# Crystals that contain indium and their formation energy, effective hole mass and minimum direct gap

The formation energy, effective hole mass and minimum direct gap given here for 10 crystals that contain indium are calculated values, obtained with PBEsol in VASP 6.6.1. The mean atomic mass is not a result of the calculations but follows from the chemical formula.

```
crystal   structure  formation energy (eV/atom)  hole mass (mₑ)  minimum direct gap (eV)  mean atomic mass (u)
Al2InSb3       Imm2                       -0.10           0.131                     0.80                    89
ZnInPS          R3m                       -0.44           0.205                     0.70                    61
Ga3InN4       P-43m                       -0.43           0.278                     0.98                    48
Al2InP3        Imm2                       -0.45           0.320                     1.55                    44
Y3InN4       I4/mmm                       -1.36           0.322                     0.81                    55
AlInS3         C2/m                       -0.79           0.341                     1.01                    48
In2AgF3       P-3m1                       -1.30           0.446                     1.09                    66
ScInN2       P4/nmm                       -0.94           0.503                     0.52                    47
GaInS3          R3c                       -0.56           0.608                     0.52                    56
InAsO3          R3m                       -1.42           2.111                     3.06                    48
```

Among the crystals listed, Al2InSb3 has the highest formation energy, at -0.10 eV/atom, and InAsO3 the lowest, at -1.42 eV/atom. Crystals with a higher formation energy tend to have a smaller effective hole mass.

The tendency is not followed by GaInS3 and Y3InN4. Although the formation energy of GaInS3 is higher (-0.56 eV/atom against -1.36 eV/atom), its effective hole mass is larger than that of Y3InN4 (0.608 mₑ against 0.322 mₑ). Crystals that contain aluminium, 3 in number, average -0.45 eV/atom in formation energy, while the remaining crystals average -0.92 eV/atom.